### Crystals of three elements: volume per atom and effective hole mass

The table below lists the volume per atom and effective hole mass of 10 crystals of three elements, all calculated with r2SCAN in GPAW.

| crystal | structure | volume per atom (Å³) | hole mass (mₑ) |
|---|---|---|---|
| TiSi3O8 | C2/m | 8.5 | 1.46 |
| AlGaS3 | Cc | 22.0 | 1.40 |
| Na2BrF | P4/mmm | 20.5 | 1.33 |
| Na3SbS4 | I-43m | 23.1 | 1.00 |
| YAlO3 | cubic perovskite | 10.0 | 0.76 |
| Al8AsP7 | Cm | 20.9 | 0.35 |
| Al6As5P | P3m1 | 22.5 | 0.29 |
| Ga3In5Te8 | C2 | 31.7 | 0.28 |
| Cs3KAu4 | Im-3m | 37.4 | 0.19 |
| CsGeBr3 | cubic perovskite | 34.2 | 0.07 |

The effective hole mass is largest for TiSi3O8, at 1.46 mₑ, and smallest for CsGeBr3, at 0.07 mₑ. If you plot the effective hole mass against the volume per atom, most points follow a falling trend, so a larger volume per atom usually means a smaller effective hole mass. Contrary to this tendency, AlGaS3 has a larger volume per atom than YAlO3 (22.0 Å³ against 10.0 Å³), while its effective hole mass is larger (1.40 mₑ against 0.76 mₑ). Compare Na2BrF and Al8AsP7: their volume per atom is almost the same (20.5 Å³ and 20.9 Å³), but their effective hole mass clearly differs, 1.33 mₑ against 0.35 mₑ.